# Crystals that contain gallium: elastic constant C44 and volume per atom

The table lists elastic constant C44 and volume per atom for 9 crystals that contain gallium. All values were calculated at the PBE level with VASP.

| crystal | structure | C44 (GPa) | volume per atom (Å³) |
|---|---|---|---|
| Ti3GaN4 | Pm-3m | 111.76 | 9.77 |
| Sc3GaN4 | P4/mmm | 153.41 | 11.18 |
| GaInCu2O4 | P-3m1 | 23.16 | 12.86 |
| AlGaIn2N4 | P3m1 | 58.32 | 13.59 |
| Al3GaS6 | R3 | 38.17 | 17.81 |
| GaAlP2 | P-4m2 | 62.21 | 20.87 |
| Al2GaInP4 | P-4m2 | 54.56 | 22.13 |
| AlGa5As5P | P3m1 | 33.91 | 23.20 |
| Ga2In3Sb2As3 | R3m | 22.08 | 29.90 |

A larger volume per atom mostly goes with a lower elastic constant C44. One exception: volume per atom is 20.87 Å³ for GaAlP2 and 12.86 Å³ for GaInCu2O4, while elastic constant C44 is 62.21 GPa for GaAlP2 and 23.16 GPa for GaInCu2O4, so the elastic constant C44 of GaAlP2 is higher despite its larger volume per atom. Crystals that contain nitrogen (3 entries) have a mean elastic constant C44 of 107.83 GPa, the others one of 39.02 GPa.